The volume per atom, density and minimum direct gap shown below were not measured but calculated, with PBE in VASP, for 8 crystals that contain selenium. The values of mean atomic mass are not outcomes of the calculations but follow from the formula of each crystal.

```
crystal      structure  mean atomic mass (u)  volume per atom (Å³)  density (g/cm³)  minimum direct gap (eV)
Cd3Pb2TeSe4         Cm                   120                 34.62            5.732                      1.2
La2CdSe4         I-42d                   101                 26.90            6.227                      1.1
MgZn3CdSe5         R3m                    73                 25.48            4.743                      0.9
Zr3HfSe8         P-42m                    90                 24.11            6.221                      0.5
Mg3Zn3SeS5        P3m1                    42                 22.17            3.172                      1.7
Sr2Zr2Se3O3       Pmmm                    64                 21.71            4.915                      0.8
Zn5Se2S3            Cm                    58                 21.50            4.488                      1.5
MgSe         NiAs type                    52                 20.93            4.097                      2.3
```

The mean atomic mass and the volume per atom generally go up together here: where the mean atomic mass is higher, the volume per atom is usually larger too. We should not expect the rule to hold for every pair. For Zn5Se2S3 and Mg3Zn3SeS5, the mean atomic mass values are 58 u and 42 u, so Zn5Se2S3 has the higher one, but the volume per atom values are 21.50 Å³ and 22.17 Å³, and the volume per atom of Zn5Se2S3 is smaller. It can also help to split the table into groups. The 3 crystals that contain cadmium have a mean volume per atom of 29.00 Å³, while the rest have a mean of 22.08 Å³.